We calculated the surface energy and mean nearest-neighbour distance of 8 films with (110) faces with CHGNet 0.3.0+D3(BJ), using the chgnet package, and list them in the following table.

```
crystal,crystal structure,film,surface energy (J/m²),mean nearest-neighbour distance (Å)
Sc2Si2O7(110),C2/m,5.0 Å,0.990,1.710
TaBiO4(110),I4_1/amd,5.3 Å,0.719,1.928
BeSe(110),zinc blende,7.2 Å,0.718,2.134
GaP(110),zinc blende,5.8 Å,0.734,2.333
MgSiAs2(110),I-42d,6.3 Å,0.686,2.368
ZnSe(110),zinc blende,4.0 Å,0.444,2.394
AlSb(110),zinc blende,8.7 Å,0.530,2.619
LiAgTe(110),half-Heusler,4.6 Å,0.403,2.760
```

In most cases, the higher the surface energy, the smaller the mean nearest-neighbour distance. The trend does not hold for GaP(110) and TaBiO4(110), among others: GaP(110) has the higher surface energy of the two (0.734 J/m² against 0.719 J/m²) but a larger mean nearest-neighbour distance (2.333 Å against 1.928 Å). Values of surface energy range from 0.403 J/m² for LiAgTe(110) to 0.990 J/m² for Sc2Si2O7(110).